Energy above the bulk and effective hole mass of single layers that contain oxygen

The table below lists the energy above the bulk and effective hole mass of 10 single layers that contain oxygen, all calculated with PBE+D3(BJ) in Quantum ESPRESSO.

```
crystal   energy above the bulk (J/m²)  hole mass (mₑ)
Tl2O                             0.393            0.22
InBrO                            0.223            1.32
Bi2S2O                           0.713            0.11
CaH2O2                           0.500            1.31
Sb2IBrO2                         0.318            0.41
Ge2CO2                           0.368            0.66
SrH4O3                           0.612            1.22
MgH2O2                           0.593            1.13
Hg2GeO4                          0.825            7.02
LiIO4                            0.374            2.74
```

InBrO has the lowest energy above the bulk in the set, 0.223 J/m², while that of Hg2GeO4 is the highest, at 0.825 J/m². There is no obvious trend linking energy above the bulk to effective hole mass among these crystals.